LDA calculations in GPAW 26.7.0 give the mean nearest-neighbour distance and minimum direct gap shown below for 9 crystals of space group I4/mmm. Only the mean atomic mass is not a calculated quantity, as it is set by the formula.

```
crystal,mean nearest-neighbour distance (Å),mean atomic mass (u),minimum direct gap (eV)
Li2NiH4,1.67,11,0.8
MgC2,1.55,16,3.3
Li2PdH4,1.78,18,2.0
Li2PtH4,1.79,30,2.2
Ca2GeO4,1.96,31,3.9
Sc2InN3,2.19,41,0.4
Ba2SnO4,2.21,65,3.4
BaCu2S2,2.51,66,0.2
Ba2HfO4,2.22,74,3.5
```

No clear link between the minimum direct gap and the mean atomic mass appears here.